For 8 crystals of space group I4/mcm I ran PBE calculations in VASP 6.6.1 to get the density, volume per atom and minimum direct gap. The values are in the table.

```json
[
  {"crystal": "LuGaO3", "density (g/cm³)": 8.87, "volume per atom (Å³)": 10.959, "minimum direct gap (eV)": 3.7},
  {"crystal": "AlBiO3", "density (g/cm³)": 8.56, "volume per atom (Å³)": 11.017, "minimum direct gap (eV)": 1.7},
  {"crystal": "MgZrO3", "density (g/cm³)": 4.28, "volume per atom (Å³)": 12.701, "minimum direct gap (eV)": 2.0},
  {"crystal": "LaLuO3", "density (g/cm³)": 8.20, "volume per atom (Å³)": 14.647, "minimum direct gap (eV)": 3.0},
  {"crystal": "BaPdF4", "density (g/cm³)": 4.89, "volume per atom (Å³)": 18.109, "minimum direct gap (eV)": 1.3},
  {"crystal": "TlSe", "density (g/cm³)": 7.73, "volume per atom (Å³)": 30.452, "minimum direct gap (eV)": 0.7},
  {"crystal": "KBa4Sb3O", "density (g/cm³)": 4.77, "volume per atom (Å³)": 37.508, "minimum direct gap (eV)": 1.1},
  {"crystal": "CsPbI3", "density (g/cm³)": 4.71, "volume per atom (Å³)": 50.806, "minimum direct gap (eV)": 1.6}
]
```

I see a tendency for the volume per atom to be smaller where the minimum direct gap is larger. LaLuO3 and AlBiO3 do not fit the trend: minimum direct gap 3.0 eV against 1.7 eV, yet volume per atom 14.647 Å³ against 11.017 Å³, so the volume per atom of LaLuO3 is larger. CsPbI3 and TlSe likewise do not fit. I get a larger minimum direct gap for CsPbI3 (1.6 eV) than for TlSe (0.7 eV), and still the volume per atom of CsPbI3 (50.806 Å³) is larger than that of TlSe (30.452 Å³). I get the smallest volume per atom for LuGaO3 (10.959 Å³) and the largest volume per atom for CsPbI3 (50.806 Å³). Averaged over the 5 crystals that contain oxygen, the volume per atom is 17.366 Å³. For the rest it is 33.122 Å³.